**Volume per atom and density of crystals of space group P4/nmm**

The following table covers 13 crystals of space group P4/nmm. Their volume per atom and density are not measured values but results of PBE calculations that I carried out with SIESTA.

| crystal | volume per atom (Å³) | density (g/cm³) |
|---|---|---|
| VWN | 11.329 | 12.16 |
| HfTaC2 | 11.847 | 13.44 |
| ZrHfC2 | 12.840 | 9.50 |
| CoNiSi4 | 13.156 | 4.84 |
| ZnNiAuPd | 14.285 | 12.42 |
| HfSiS | 16.776 | 7.87 |
| ZrAgSi2 | 17.245 | 6.14 |
| Mg2SeS | 19.863 | 3.34 |
| LaClO | 20.005 | 5.27 |
| SrClF | 20.132 | 3.91 |
| BaCrS2 | 24.399 | 4.31 |
| LaAuSb2 | 26.712 | 9.00 |
| KMgSb | 32.702 | 3.13 |

Where one crystal has a higher density than another, its volume per atom is in most cases smaller. Compared with CoNiSi4, LaAuSb2 has a higher density, 9.00 g/cm³ against 4.84 g/cm³. Its volume per atom, however, is larger: 26.712 Å³ for LaAuSb2 and 13.156 Å³ for CoNiSi4. The higher density of LaAuSb2 despite its larger volume per atom follows from the heavier atoms of LaAuSb2: their mean mass is 145 u, while that of CoNiSi4 is 38 u. Crystals that contain hafnium, of which there are 3, average 13.821 Å³ in volume per atom, while the others average 19.983 Å³.